### Results for sulfur vacancies: outward shift of the neighbours and gap between filled and empty levels

The table below gives the outward shift of the neighbours and gap between filled and empty levels of 7 sulfur vacancies. All values were calculated with rev-vdW-DF2 in VASP.

| crystal | crystal structure | defect | mean outward shift of neighbours (Å) | gap between filled and empty levels (eV) |
|---|---|---|---|---|
| Sn4SeS7 | P3m1 | S vacancy (site 7 of 7), cell of 35 atoms | 0.056 | 0.5 |
| PtSnS4 | P-3m1 | S vacancy (next to 3 Pt), cell of 23 atoms | 0.027 | 0.4 |
| Mo2TeS3 | P3m1 | S vacancy (site 3 of 3), cell of 23 atoms | -0.013 | 0.0 |
| PdPtSe3S | P2_1 | S vacancy, cell of 23 atoms | -0.030 | 0.1 |
| WMo3S8 | Pmm2 | S vacancy (site 3 of 4), cell of 23 atoms | -0.038 | 0.4 |
| WSeS | P-6m2 | S vacancy, cell of 23 atoms | -0.039 | 0.3 |
| MnPS3 | C2/m | S vacancy (site 1 of 2), cell of 29 atoms | -0.270 | 0.8 |

Of the crystals in the table, the S vacancy in MnPS3 has the largest gap between filled and empty levels (0.8 eV) and the S vacancy in Mo2TeS3 the smallest (0.0 eV). Sorting the crystals by outward shift of the neighbours does not bring the gap between filled and empty levels into any recognisable order.